What you see in the table are the minimum direct gaps of 6 crystals that contain sulfur, calculated with HISS using the unnamed plane-wave code. The crystal structures were relaxed beforehand with HSE06, and these calculations start from those structures. We didn't compute the mean atomic mass. It is set by the formula of each crystal.

| crystal | mean atomic mass (u) | minimum direct gap (eV) |
|---|---|---|
| MgS (NiAs type) | 28 | 5.4 |
| MgS (rock salt) | 28 | 5.6 |
| MgS (zinc blende) | 28 | 5.1 |
| MgS (wurtzite) | 28 | 5.1 |
| Zn3HgS4 (P3m1) | 66 | 2.3 |
| HfS2 (P4_2/nmc) | 81 | 1.9 |

The minimum direct gap is largest for MgS (rock salt) (5.6 eV) and smallest for HfS2 (1.9 eV). If you sort by minimum direct gap, the mean atomic mass tends to drop as you go along. It is a tendency, not a strict rule.